## Table of change in volume per atom and distance to the site's neighbours for point defects in crystals that contain titanium

I ran PET-OMAD-S calculations in UPET for 10 point defects in crystals that contain titanium. The table gives their change in volume per atom and distance to the site's neighbours.

| crystal | crystal structure | defect | change in volume (%) | mean distance to neighbours (Å) |
|---|---|---|---|---|
| TiMo3N4 | P-3m1 | 25% S | 10.3 | 2.416 |
| Ti2CN | R-3m | Hf-doped, cell of 28 atoms | 1.9 | 2.183 |
| Ti5C2N3 | C2/m | 16.7% B | 1.8 | 2.159 |
| TiNbAlC | P-6m2 | 25% Sn | 1.7 | 3.000 |
| TiSi | Cmmm | 12.5% Ge | 1.3 | 2.751 |
| Ti3Nb3Al2C4 | P-3m1 | 11.1% Sc | 0.9 | 2.219 |
| TiAlCu | P3m1 | 11.1% Zn | 0.8 | 2.731 |
| TiN | rock salt | 3.7% Nb | 0.5 | 2.149 |
| Ti2GeC | P6_3/mmc | 12.5% Al | 0.5 | 2.907 |
| TiTa4VC4 | C2/m | 25% Mo | −1.9 | 2.094 |

Knowing the distance to the site's neighbours of a crystal here tells you little about its change in volume per atom. The mean change in volume per atom is 3.6 % for the 4 crystals that contain nitrogen. It is 0.6 % for all others. TiMo3N4 with 25% S comes out with the largest change in volume per atom, 10.3 %. At the other end is TiTa4VC4 with 25% Mo, with −1.9 %.